**Computed maximum zone-centre phonon frequency without LO shift, volume per atom and minimum direct gap for crystals of two elements**

For 12 crystals of two elements, the table gives the maximum zone-centre phonon frequency without LO shift, volume per atom and minimum direct gap obtained from optB88-vdW calculations in SIESTA. From the formula alone follows the mean atomic mass, which is therefore not a calculated quantity.

\begin{tabular}{lrrrr}
\hline
crystal & max. phonon at Γ, no LO shift (cm⁻¹) & volume per atom (Å³) & minimum direct gap (eV) & mean atomic mass (u) \\
\hline
KCl (rock salt) & 151.8 & 30.479 & 5.282 & 37.27 \\
PtS (P4\_2/mmc) & 460.4 & 19.197 & 0.153 & 113.57 \\
CuCl (P4/nmm) & 235.2 & 19.207 & 1.067 & 49.50 \\
PbTe (rock salt) & 30.5 & 35.777 & 0.916 & 167.40 \\
ZnS (wurtzite) & 330.6 & 20.495 & 2.151 & 48.72 \\
OsSi (P2\_13) & 471.9 & 14.099 & 0.514 & 109.16 \\
CdS (wurtzite) & 289.7 & 26.021 & 1.135 & 72.23 \\
CuBr (P4/nmm) & 169.7 & 22.224 & 1.142 & 71.72 \\
BP (zinc blende) & 805.7 & 12.150 & 3.486 & 20.89 \\
OsSb2 (Pnnm) & 218.8 & 22.770 & 0.710 & 144.58 \\
CdSe (wurtzite) & 180.9 & 29.668 & 0.551 & 95.69 \\
TlBr (CsCl type) & 49.0 & 32.219 & 2.009 & 142.14 \\
\hline
\end{tabular}

The volume per atom and the maximum zone-centre phonon frequency without LO shift tend to move in opposite directions: crystals with a larger volume per atom mostly show a lower maximum zone-centre phonon frequency without LO shift. With a volume per atom of 26.021 Å³, CdS exceeds CuBr (22.224 Å³) in this respect, yet the maximum zone-centre phonon frequency without LO shift of CdS, 289.7 cm⁻¹, is higher than that of CuBr, 169.7 cm⁻¹. At 805.7 cm⁻¹, the maximum zone-centre phonon frequency without LO shift of BP is the highest in the set. That of PbTe, 30.5 cm⁻¹, is the lowest.